I calculated the band gap and mean nearest-neighbour distance of 18 films with (110) faces that contain oxygen with LDA, using Quantum ESPRESSO 7.5, and the values are collected below.

| crystal | crystal structure | film | band gap (eV) | mean nearest-neighbour distance (Å) |
|---|---|---|---|---|
| HfSiO4(110) | I4_1/amd | 4.6 Å | 4.014 | 1.71 |
| NbBO4(110) | I4_1/amd | 4.4 Å | 2.494 | 1.57 |
| Ta2O5(110) | Cmmm | 11.0 Å | 2.402 | 1.90 |
| SiO2(110) | rutile | 11.8 Å | 4.050 | 1.72 |
| Mg3Ni2O5(110) | – | 8 Å, Ni at the surface | 0.000 | 1.85 |
| CsKO(110) | half-Heusler | 11.7 Å | 1.142 | 2.62 |
| Si4SO7(110) | – | 12 Å, S at the surface | 2.963 | 1.63 |
| LiInO(110) | P4/mmm | 6.2 Å | 0.000 | 2.07 |
| In2Si2O7(110) | C2/m | 15.4 Å | 2.500 | 1.71 |
| ZnNi2O3(110) | – | 9 Å, Zn at the surface | 0.000 | 2.00 |
| Mg3Cu2O5(110) | – | 8 Å, Cu at the surface | 0.000 | 1.87 |
| CdNi2O3(110) | – | 9 Å, Cd at the surface | 0.000 | 1.95 |
| MgO(110) | rock salt | 8.8 Å | 2.164 | 2.01 |
| Si4SeO7(110) | – | 12 Å, Se at the surface | 2.439 | 1.65 |
| NiO(110) | – | 9 Å, Ni at the surface | 0.000 | 1.95 |
| Cu3AgO2(110) | Cmce | 8.7 Å | 0.263 | 1.88 |
| Mg3Cd2O5(110) | – | 8 Å, Cd at the surface | 0.886 | 1.96 |
| TiO2(110) | P4_2/mnm | 6.4 Å | 2.384 | 1.83 |

The band gap and the mean nearest-neighbour distance tend to run against each other: a larger band gap mostly comes with a smaller mean nearest-neighbour distance. Compared with Mg3Ni2O5(110), MgO(110) has a larger band gap (2.164 eV against 0.000 eV) and still a mean nearest-neighbour distance that is larger (2.01 Å against 1.85 Å). For the 5 crystals that contain silicon, the band gap averages 3.193 eV, while the others average 0.903 eV.